## Comparison of sheets that contain tin by mean nearest-neighbour distance, energy above the bulk, layer spacing and minimum direct gap

The mean nearest-neighbour distance, energy above the bulk, layer spacing and minimum direct gap of 19 sheets that contain tin follow, all computed in VASP 6.6.1 with r2SCAN+D3(BJ).

```
crystal         form  mean nearest-neighbour distance (Å)  energy above the bulk (J/m²)  layer spacing (Å)  minimum direct gap (eV)
HfSn2SeS5   2 layers                               2.5617                         0.302              6.049                    1.579
SnS2        5 layers                               2.5692                         0.303              5.965                    2.094
GeSn3S8     2 layers                               2.4996                         0.305              5.970                    1.535
Sn4TeSe4S3  2 layers                               2.6580                         0.306              6.297                    0.955
SnSe2       4 layers                               2.7123                         0.306              6.237                    1.274
HfSn2S6     2 layers                               2.5514                         0.307              5.978                    1.824
HfSnSe2S2   2 layers                               2.5973                         0.309              6.128                    1.087
PtSn2Se5S   2 layers                               2.5049                         0.309              6.107                    1.538
SnSeS       5 layers                               2.6239                         0.313              6.103                    0.902
ZrPtSn2Se8  2 layers                               2.5814                         0.314              6.218                    0.695
GeSnSe4     2 layers                               2.5990                         0.316              6.195                    0.635
ZrSnS4      2 layers                               2.5543                         0.316              5.929                    1.259
Hf2SnS6     2 layers                               2.5207                         0.319              5.950                    1.874
TiSn2S6     2 layers                               2.4971                         0.324              5.899                    1.221
ZrSn3Se8    2 layers                               2.6981                         0.328              6.231                    0.600
CdSnS2      3 layers                               2.5409                         0.358              7.713                    0.383
W2SnSe2S4   2 layers                               2.4622                         0.422              6.249                    0.634
ZnSn5O6     2 layers                               2.1245                         0.449              4.854                    1.876
SnF4        3 layers                               1.9514                         0.501              3.883                    4.372
```

Sorting by minimum direct gap roughly reverses the order by layer spacing: the larger the minimum direct gap, the smaller the layer spacing, on the whole. Not every pair follows the rule. The minimum direct gap of HfSn2SeS5 is larger than that of TiSn2S6, 1.579 eV against 1.221 eV, yet its layer spacing, 6.049 Å, is larger than that of TiSn2S6, 5.899 Å. The largest layer spacing belongs to CdSnS2 (7.713 Å), the smallest to SnF4 (3.883 Å).